### The density and volume per atom of crystals that contain tin from calculation

The density and volume per atom reported here for 12 crystals that contain tin are calculated values. I obtained them with GFN1-xTB, as implemented in tblite, and list them in the table. The mean atomic mass column requires no calculation, as it is determined by the formula of each crystal.

| crystal | structure | density (g/cm³) | mean atomic mass (u) | volume per atom (Å³) |
|---|---|---|---|---|
| Ge2Sn | P-6m2 | 5.4 | 87.99 | 26.9 |
| SiSn | P-6m2 | 4.4 | 73.40 | 27.4 |
| Ge13Sn | Cm | 5.1 | 75.92 | 24.8 |
| SiGe2Sn | P-4m2 | 4.8 | 73.01 | 25.2 |
| Si7Ge2Sn | Cm | 3.3 | 46.06 | 23.3 |
| SiSn | zinc blende | 4.4 | 73.40 | 27.5 |
| Si2Ge9Sn | Cm | 4.7 | 69.05 | 24.4 |
| Si3Sn2 | C2/m | 4.2 | 64.33 | 25.3 |
| SiGeSn2 | R3m | 5.0 | 84.53 | 27.9 |
| SiGe4Sn | C2 | 5.4 | 72.89 | 22.4 |
| GeSn5 | P3m1 | 5.7 | 111.03 | 32.3 |
| SiGeSn | Pmm2 | 4.7 | 73.14 | 26.0 |

At 5.7 g/cm³, the density of GeSn5 is the highest in the table. The lowest density, 3.3 g/cm³, belongs to Si7Ge2Sn. As a rule, though not without exception, a crystal with a higher density also has a higher mean atomic mass here.

An exception is SiGe4Sn: its density of 5.4 g/cm³ is higher than that of SiSn (P-6m2) (4.4 g/cm³), but its mean atomic mass is lower, 72.89 u compared with 73.40 u. The lower density of SiSn (P-6m2) compared with SiGe4Sn, despite its heavier atoms, follows from its volume per atom: 27.4 Å³ for SiSn (P-6m2) against 22.4 Å³ for SiGe4Sn. Averaged over the 9 crystals that contain silicon, the density is 4.5 g/cm³. For the other crystals the mean is 5.4 g/cm³.